Below are mean nearest-neighbour distance, minimum optical phonon frequency and density of 16 crystals of two elements. All values were calculated with MACE-MPA-0 in MACE.

```
crystal           mean nearest-neighbour distance (Å)  min. optical phonon at Γ (cm⁻¹)  density (g/cm³)
MgS (P6_3mc)                                   2.4692                            35.09            2.015
Al2O3 (P-3m1)                                  1.8732                           106.01            3.369
NiP2 (C2/c)                                    2.1979                           165.11            4.531
Li3Pb (Fm-3m)                                  2.9210                           178.93            4.934
GaAs (wurtzite)                                2.4862                            64.31            5.067
TiCu (NiAs type)                               2.4903                            95.27            5.554
In4Ag3 (I4/mmm)                                3.0470                            15.02            8.130
CoAg (Cmmm)                                    2.6636                           -57.08            9.330
CuAg (R-3m)                                    2.7535                            89.19            9.336
NbMo4 (I4/mmm)                                 2.6592                            54.58            9.583
AgRu (R-3m)                                    2.7463                            89.12           11.113
Cu5Pt (Cmmm)                                   2.5837                           113.45           11.180
Hf2Ag (I4/mmm)                                 3.0071                           104.59           12.508
Cu2W (P6/mmm)                                  2.4732                           114.43           13.165
ZnPt (P4/mmm)                                  2.6934                           136.26           14.834
Re3P (I-42m)                                   2.4036                           -30.45           17.493
```

Between the mean nearest-neighbour distance and the minimum optical phonon frequency of these crystals no clear connection appears. CoAg and NbMo4 have nearly the same mean nearest-neighbour distance, 2.6636 Å and 2.6592 Å, but their minimum optical phonon frequency differs clearly: -57.08 cm⁻¹ against 54.58 cm⁻¹. The table lists imaginary phonon frequencies as negative numbers. Any negative value shows that this form of the structure is not stable.